The table lists the band gaps of 10 crystals of space group R3m, which we calculate with G0W0@PBE in VASP 6.6.1. The calculations start from structures relaxed with PBE. The mean atomic mass is fixed by the formula and needs no calculation.

```
crystal     mean atomic mass (u)  band gap (eV)
GaBP2                       35.6          1.161
LaScSb2O6                   52.3          4.708
PbZrO3                      69.3          3.527
Zn2TeSe                     84.3          1.275
AlInAsP                     61.9          1.300
Ge4TeSe3                    81.9          0.350
GaAlN2                      31.2          3.856
BaMgTeSe                    92.1          2.654
AlGa3As2P2                  56.0          1.727
In2O3                       55.5          1.181
```

The largest band gap belongs to LaScSb2O6, with 4.708 eV. At the other end, the band gap of Ge4TeSe3 is smallest, with 0.350 eV. We find no clear connection between the band gap and the mean atomic mass of these crystals. For the 3 crystals that contain oxygen, we find a mean band gap of 3.139 eV. The remaining crystals average 1.760 eV.